# Films that contain lanthanum, calculated density of states near the Fermi level and surface energy

The following density of states near the Fermi level and surface energy of 18 films that contain lanthanum come from calculations I ran in VASP with PBEsol.

```
crystal         crystal structure    film  DOS within 0.2 eV of the Fermi level (states/eV per atom)  surface energy (J/m²)
LaH2(111)                fluorite   9.7 Å                                                      0.217                   0.71
LaC2(100)                  I4/mmm   9.7 Å                                                      0.346                   1.14
LaGaSb2(110)               C222_1  12.8 Å                                                      0.420                   0.97
LaCuO3(11-20)                R-3c   8.2 Å                                                      0.486                   1.01
LaPtGe(110)                I4_1md   4.5 Å                                                      0.510                   1.11
LaAl3Cu(100)                 I4mm  10.6 Å                                                      0.512                   1.43
LaSi2(100)               I4_1/amd  10.7 Å                                                      0.524                   1.18
LaNi2SiGe(110)               I4mm   6.2 Å                                                      0.655                   1.56
LaInCu2(110)              Heusler   4.8 Å                                                      0.664                   1.04
LaRu2Si2(100)              I4/mmm   6.3 Å                                                      0.665                   2.21
LaO(110)                rock salt   9.0 Å                                                      0.670                   1.49
LaTe(001)               rock salt  12.8 Å                                                      0.726                   0.46
LaMn2Ge2(101)              I4/mmm  11.3 Å                                                      0.751                   1.63
LaZn2(110)                   Imma   7.9 Å                                                      0.767                   1.20
LaOs2Si2(100)              I4/mmm   6.3 Å                                                      0.853                   2.38
LaYSi(100)                 I4/mmm   4.4 Å                                                      1.409                   0.92
La3Mg(111)             Cu3Au type  11.6 Å                                                      1.452                   0.85
LaY2(11-20)                 P-6m2   3.6 Å                                                      2.607                   1.10
```

In this set, knowing the surface energy of a crystal tells little about its density of states near the Fermi level. I find the largest value of density of states near the Fermi level for LaY2(11-20), 2.607 states/eV per atom, and the smallest for LaH2(111), 0.217 states/eV per atom. Although the surface energy of LaPtGe(110) (1.11 J/m²) is close to that of LaY2(11-20) (1.10 J/m²), their values of density of states near the Fermi level, 0.510 states/eV per atom and 2.607 states/eV per atom, are well separated.